Using UPET with PET-OMat-S+D3(BJ), we computed the formation energy, Debye temperature and minimum optical phonon frequency of 9 crystals of space group Cm. The table summarizes the results.

| crystal | formation energy (eV/atom) | elastic Debye temperature (K) | min. optical phonon at Γ (cm⁻¹) |
|---|---|---|---|
| Sc2AlIn2N5 | -0.99 | 648 | 123 |
| Zn4Te3S | -0.46 | 232 | 32 |
| Cd3PbSe4 | -0.48 | 137 | 26 |
| AlGa5Sb6 | -0.08 | 256 | 41 |
| Al3B2SbAs4 | 0.07 | 349 | 32 |
| Al3In3As2P4 | -0.33 | 340 | 51 |
| Sc5GaInN7 | -1.50 | 712 | 100 |
| AlGa2AsP2 | -0.42 | 405 | 84 |
| Mg4Te3S | -0.95 | 198 | 35 |

- Looking across the table, Debye temperature and minimum optical phonon frequency mostly move together, a higher Debye temperature usually meaning a higher minimum optical phonon frequency.
- Compare Al3B2SbAs4 and AlGa5Sb6: Al3B2SbAs4 has the higher Debye temperature, 349 K against 256 K, yet its minimum optical phonon frequency of 32 cm⁻¹ is lower than the 41 cm⁻¹ found for AlGa5Sb6.
- In this set, the minimum optical phonon frequency is highest for Sc2AlIn2N5 (123 cm⁻¹) and lowest for Cd3PbSe4 (26 cm⁻¹).